### The minimum optical phonon frequency and density of crystals of space group Cmmm

Below, the minimum optical phonon frequency and density of 9 crystals of space group Cmmm are shown. These values were obtained from LDA calculations in VASP 6.6.1.

```
crystal     min. optical phonon at Γ (cm⁻¹)  density (g/cm³)
TaAlO4                                  116              7.4
Sc3AlN4                                 175              4.4
NbMo                                    198              9.7
Sc3InN4                                 140              5.6
MgZnO2                                   67              4.2
Mg6ZnCdSe8                              -36              5.0
VW                                      224             13.9
Sc3GaN4                                 103              5.1
SiCO4                                  -615              4.1
```

A tendency is seen between minimum optical phonon frequency and density. Where the minimum optical phonon frequency is higher, the density is mostly higher too. One exception is Sc3AlN4 compared with TaAlO4: Sc3AlN4 has the higher minimum optical phonon frequency of the two (175 cm⁻¹ against 116 cm⁻¹), yet its density is lower (4.4 g/cm³ against 7.4 g/cm³). For Sc3AlN4 4.4 g/cm³, Sc3GaN4 5.1 g/cm³, Sc3InN4 5.6 g/cm³, a single element moves down its group. Each step raises the density. Of all entries, the density of VW is highest (13.9 g/cm³). That of SiCO4 is lowest (4.1 g/cm³). A negative frequency in this table is to be read as an imaginary one. Its presence shows that the structure is not stable in this form.